## Crystals of two elements, calculated Fermi velocity, mean nearest-neighbour distance and density of states near the Fermi level

The 10 crystals of two elements in the table come with their Fermi velocity, mean nearest-neighbour distance and density of states near the Fermi level. These are RPBE results from Quantum ESPRESSO.

```
crystal,mean Fermi velocity (×10⁵ m/s),mean nearest-neighbour distance (Å),DOS within 0.2 eV of the Fermi level (states/eV per atom)
MgRh (CsCl type),5.85,2.7323,0.643
AlRu (CsCl type),5.36,2.6142,0.826
CoRu (CsCl type),2.99,2.5542,1.963
PdSb (NiAs type),7.60,2.8057,0.480
VN (rock salt),4.18,2.0693,0.870
MoN (WC type),6.02,2.1929,0.572
ZrN (rock salt),9.85,2.3068,0.347
ZnPt3 (Cu3Au type),4.19,2.7948,0.931
HfN (rock salt),10.41,2.2824,0.320
IrRu3 (P-6m2),5.70,2.6717,0.821
```

The density of states near the Fermi level does not follow the mean nearest-neighbour distance in any obvious way. The largest mean nearest-neighbour distance in the table belongs to PdSb, at 2.8057 Å. The smallest belongs to VN, at 2.0693 Å.